# Calculated maximum shift of a host atom and defect formation energy for hydrogen interstitials

For 15 hydrogen interstitials, the maximum shift of a host atom and defect formation energy were calculated with r2SCAN, using VASP, and the results are collected in the following table.

```
crystal      crystal structure                            defect  max. shift of a host atom (Å)  defect formation energy (eV)
Sr                         bcc  H interstitial, cell of 33 atoms                          0.220                        -0.809
Mg                         hcp  H interstitial, cell of 37 atoms                          0.075                         0.102
CaSi2                     R-3m  H interstitial, cell of 25 atoms                          0.175                         0.329
YIr2               cubic Laves  H interstitial, cell of 25 atoms                          0.090                         0.370
PdO                   P4_2/mmc  H interstitial, cell of 33 atoms                          0.097                         0.377
In2Ni             antifluorite  H interstitial, cell of 25 atoms                          0.092                         0.448
HfH2                    I4/mmm  H interstitial, cell of 49 atoms                          0.042                         0.648
Pt                         fcc  H interstitial, cell of 28 atoms                          0.034                         0.715
Al4Cu                   I4/mmm  H interstitial, cell of 26 atoms                          0.119                         0.763
Al2GaIn3As6               P3m1  H interstitial, cell of 37 atoms                          0.569                         1.706
AlInS3                     R3c  H interstitial, cell of 31 atoms                          0.224                         1.748
GaAlAs2                     Cm  H interstitial, cell of 33 atoms                          0.385                         1.942
MgNiO2                    R-3m  H interstitial, cell of 29 atoms                          0.256                         2.225
HfO2                    Pca2_1  H interstitial, cell of 25 atoms                          0.136                         3.232
Al2O3                     R-3c  H interstitial, cell of 41 atoms                          0.055                         3.685
```

Of the crystals listed, the H interstitial in Al2GaIn3As6 has the largest maximum shift of a host atom, 0.569 Å, and the H interstitial in Pt the smallest, 0.034 Å. Sorting the crystals by defect formation energy gives no recognizable order in the maximum shift of a host atom. A mean maximum shift of a host atom of 0.295 Å is found for the 3 crystals that contain indium, compared with 0.140 Å for the rest.

Only neutral defects are treated, and the exchange of atoms is taken with respect to the pure elements.